### Calculated mean nearest-neighbour distance and surface energy of films that contain nitrogen

This table covers 15 films that contain nitrogen. The columns give mean nearest-neighbour distance and surface energy, calculated with PET-OMAD-S in UPET.

\begin{tabular}{lrrrr}
\hline
crystal & crystal structure & film & mean nearest-neighbour distance (Å) & surface energy (J/m²) \\
\hline
In3SbPN(11-20) & P3m1 & 8.1 Å & 2.38 & 0.300 \\
B2PN(11-20) & P3m1 & 4.3 Å & 1.60 & 0.722 \\
YSc3InN5(010) & Imm2 & 6.9 Å & 2.22 & 1.116 \\
MgSnN2(11-20) & R3m & 3.4 Å & 1.95 & 1.261 \\
ZrN(001) & rock salt & 6.9 Å & 2.23 & 1.426 \\
ScAlN2(11-20) & P3m1 & 5.0 Å & 1.89 & 1.660 \\
Li2TaSbN4(010) & C2/m & 6.1 Å & 2.00 & 1.825 \\
GaN(110) & rock salt & 13.4 Å & 2.05 & 1.924 \\
GaAlN2(100) & Pca2\_1 & 11.0 Å & 1.86 & 1.975 \\
HfTi3N2(010) & Amm2 & 3.5 Å & 2.05 & 2.146 \\
Zr2VN3(10-10) & P-3m1 & 8.1 Å & 2.06 & 2.485 \\
VMoN2(11-20) & P-6m2 & 8.4 Å & 2.02 & 2.829 \\
Hf2TiN3(10-10) & P-3m1 & 8.2 Å & 2.07 & 2.875 \\
ZrTa2N3(10-10) & P-62m & 9.2 Å & 2.06 & 2.951 \\
Ta3CN2(010) & Imm2 & 13.5 Å & 2.05 & 3.494 \\
\hline
\end{tabular}

No clear link between the surface energy and the mean nearest-neighbour distance appears here. The mean nearest-neighbour distance is largest for In3SbPN(11-20) (2.38 Å) and smallest for B2PN(11-20) (1.60 Å).